Table of formation energy, density and mean nearest-neighbour distance for crystals of space group I4/mcm

The table below lists the formation energy, density and mean nearest-neighbour distance of 11 crystals of space group I4/mcm, calculated with r2SCAN in the unnamed plane-wave code. The mean atomic mass in the table is not a calculated result but follows directly from the chemical formula.

| crystal | formation energy (eV/atom) | density (g/cm³) | mean atomic mass (u) | mean nearest-neighbour distance (Å) |
|---|---|---|---|---|
| Hf2Ir | −0.75 | 15.325 | 183.1 | 2.776 |
| CsInS2 | −1.15 | 4.220 | 78.0 | 2.752 |
| RbInS2 | −1.16 | 3.966 | 66.1 | 2.726 |
| KInS2 | −1.16 | 3.532 | 54.5 | 2.714 |
| Zn2Ag | 0.16 | 7.841 | 79.5 | 2.600 |
| Mo5Ge3 | −0.11 | 9.637 | 87.2 | 2.556 |
| MnSi2 | −0.04 | 5.016 | 37.0 | 2.390 |
| Ba3SnO5 | −2.53 | 6.105 | 67.9 | 2.296 |
| Mn2C | 0.27 | 7.164 | 40.6 | 2.167 |
| Ba3SiO5 | −3.16 | 5.752 | 57.8 | 2.116 |
| SrB2C2 | −0.42 | 3.734 | 26.7 | 1.808 |

At 15.325 g/cm³, the density of Hf2Ir is the highest in the set. At the other end, KInS2 has a density of 3.532 g/cm³. As a rule, though not in every case, the density is higher where the mean atomic mass is higher. The tendency does not hold for CsInS2 and Mn2C. The mean atomic mass is 78.0 u for CsInS2 and 40.6 u for Mn2C, while the density is 4.220 g/cm³ and 7.164 g/cm³ respectively, so the density of CsInS2 is lower. Density is the mean atomic mass divided by the volume per atom, so CsInS2 can be less dense than Mn2C despite its heavier atoms. Each atom of CsInS2 occupies 30.678 Å³, compared with 9.418 Å³ for Mn2C. The mean density is 3.906 g/cm³ among the 3 crystals that contain indium and 7.572 g/cm³ among the rest.